Exercise: mean nearest-neighbour distance and density of states near the Fermi level for crystals of the CsCl type that contain gold

This exercise uses 6 crystals of the CsCl type that contain gold. Their mean nearest-neighbour distance and density of states near the Fermi level come from calculations with MS2 in GPAW. The mean atomic mass was worked out from the formula. It is not a result of the calculations.

<table>
<tr><th>crystal</th><th>mean nearest-neighbour distance (Å)</th><th>mean atomic mass (u)</th><th>DOS within 0.2 eV of the Fermi level (states/eV per atom)</th></tr>
<tr><td>LiAu</td><td>2.6576</td><td>101.95</td><td>0.248</td></tr>
<tr><td>ZnAu</td><td>2.7061</td><td>131.18</td><td>0.230</td></tr>
<tr><td>MgAu</td><td>2.8239</td><td>110.64</td><td>0.279</td></tr>
<tr><td>TiAu</td><td>2.8091</td><td>122.42</td><td>0.747</td></tr>
<tr><td>LuAu</td><td>3.0106</td><td>185.97</td><td>0.468</td></tr>
<tr><td>MnAu</td><td>2.7612</td><td>125.95</td><td>0.446</td></tr>
</table>

There is a trend. A larger mean nearest-neighbour distance tends to go with a higher density of states near the Fermi level. Not every pair follows the trend. Take ZnAu and LiAu, with a mean nearest-neighbour distance of 2.7061 Å and 2.6576 Å. The density of states near the Fermi level values are 0.230 states/eV per atom and 0.248 states/eV per atom. So the density of states near the Fermi level of ZnAu is lower, against the trend. Of all the crystals, TiAu has the highest density of states near the Fermi level. It is 0.747 states/eV per atom. At the other end stands ZnAu, with 0.230 states/eV per atom.